### Crystals of the CdI2 type: density, lattice parameter c and volume per atom

This page collects calculated density, lattice parameter c and volume per atom for 10 crystals of the CdI2 type. The calculations used vdW-DF-C09 in SIESTA. The mean atomic mass is not a calculated result. It follows from the formula.

```
crystal  density (g/cm³)  c (Å)  mean atomic mass (u)  volume per atom (Å³)
SnSe2                6.0  5.840                 92.22                  25.4
SnS2                 4.5  5.707                 60.94                  22.5
CoTe2                7.8  5.505                104.71                  22.4
GeSe2                5.8  5.726                 76.86                  22.2
NbTe2                7.3  6.750                116.04                  26.3
HfS2                 6.3  5.723                 80.87                  21.3
HfSe2                7.6  6.074                112.14                  24.4
VTe2                 6.8  6.485                102.05                  24.9
SiTe2                5.7  6.642                 94.43                  27.7
PtO2                11.3  3.902                 75.69                  11.1
```

A larger volume per atom mostly goes with a larger lattice parameter c here. Compare SnS2 (volume per atom 22.5 Å³, lattice parameter c 5.707 Å) with GeSe2 (volume per atom 22.2 Å³, lattice parameter c 5.726 Å). Here the crystal with the larger volume per atom has the smaller lattice parameter c. Averaged over the 4 crystals that contain tellurium, the lattice parameter c is 6.346 Å. For the rest it is 5.495 Å. The lattice parameter c ranges from 3.902 Å for PtO2 to 6.750 Å for NbTe2.